Below are the substitution energy and distance to the site's neighbours of 9 point defects in crystals that contain phosphorus. These were computed, not measured. We used MACE-MPA-0 as run in MACE.

<table>
<tr><th>crystal</th><th>crystal structure</th><th>defect</th><th>substitution energy (eV)</th><th>mean distance to neighbours (Å)</th></tr>
<tr><td>BaPtP</td><td>P2_13</td><td>K-doped, cell of 24 atoms</td><td>1.3</td><td>3.70</td></tr>
<tr><td>CoP3</td><td>Im-3</td><td>Ru-doped, cell of 32 atoms</td><td>0.1</td><td>2.33</td></tr>
<tr><td>Al5AsP4</td><td>R3m</td><td>Ge-doped, cell of 30 atoms</td><td>1.9</td><td>2.46</td></tr>
<tr><td>Y2PCl3</td><td>P4/mmm</td><td>S-doped, cell of 24 atoms</td><td>-1.4</td><td>2.84</td></tr>
<tr><td>In2AsP</td><td>R3m</td><td>Mg-doped, cell of 28 atoms</td><td>-0.5</td><td>2.60</td></tr>
<tr><td>AlInP2</td><td>P-4m2</td><td>Ga-doped, cell of 32 atoms</td><td>0.5</td><td>2.42</td></tr>
<tr><td>P</td><td>–</td><td>O-doped, sheet, cell of 32 atoms</td><td>-1.0</td><td>2.12</td></tr>
<tr><td>AlIn3P4</td><td>P-42m</td><td>Zn-doped, −2.4% biaxial strain in the (001) plane, cell of 32 atoms</td><td>0.7</td><td>2.41</td></tr>
<tr><td>MoP</td><td>WC type</td><td>C-doped, cell of 36 atoms</td><td>2.5</td><td>2.33</td></tr>
</table>

No clear pattern connected substitution energy with distance to the site's neighbours among these crystals. The largest distance to the site's neighbours belonged to K-doped BaPtP. It came to 3.70 Å. The smallest belonged to O-doped P, at 2.12 Å. The defects were neutral. Their energies were taken for atoms exchanged with the pure elements.